**Point defects in crystals that contain aluminium, defect formation energy and outward shift of the neighbours**

Values for defect formation energy and outward shift of the neighbours of 15 point defects in crystals that contain aluminium come from PBEsol calculations run in VASP.

| crystal | crystal structure | defect | defect formation energy (eV) | mean outward shift of neighbours (Å) |
|---|---|---|---|---|
| GaAlN2 | P3m1 | Al vacancy, +0.5% biaxial strain in the (0001) plane, cell of 35 atoms | 9.37 | 0.237 |
| Sc2AlGaN4 | I-4 | Ga vacancy, cell of 31 atoms | 7.73 | 0.432 |
| Al2GaInP4 | R3m | Ga vacancy, cell of 31 atoms | 4.23 | −0.071 |
| Al6AsP5 | Pm | P vacancy (site 3 of 5), cell of 23 atoms | 3.89 | −0.138 |
| AlIn2As3 | I-4m2 | In vacancy, cell of 29 atoms | 3.35 | −0.413 |
| AlGa3PN3 | P3m1 | N vacancy (site 3 of 3), cell of 31 atoms | 2.89 | −0.152 |
| TiNbAl6 | C2/m | Al vacancy (next to 8 Al, 3 Nb and 1 Ti), cell of 23 atoms | 2.87 | −0.046 |
| TiAlNi2 | Heusler | Ti vacancy, cell of 31 atoms | 2.86 | 0.033 |
| NbAl6W | P4/mmm | Nb vacancy, cell of 31 atoms | 2.35 | −0.048 |
| Al2SbAs | R3m | Al vacancy (next to 1 As and 3 Sb), cell of 27 atoms | 2.25 | −0.375 |
| AlIn2N3 | P3m1 | N vacancy (site 4 of 6), cell of 35 atoms | 2.09 | 0.193 |
| InAlSb2 | P3m1 | In vacancy, cell of 35 atoms | 1.93 | −0.469 |
| AlIn2P3 | P-3m1 | P vacancy (next to 3 Al and 3 In), cell of 23 atoms | 0.46 | 0.118 |
| AlIn2P2N | P3m1 | N-on-P antisite (next to 1 Al and 3 In), cell of 24 atoms | −0.15 | −0.280 |
| La3Al3N2O6 | Cm | La-on-Al antisite (3-fold site), cell of 28 atoms | −0.71 | 0.176 |

There is no clear relation between the defect formation energy and the outward shift of the neighbours in this table. The Ga vacancy in Sc2AlGaN4 tops the table in outward shift of the neighbours with 0.432 Å, while the In vacancy in InAlSb2 sits at the bottom with −0.469 Å.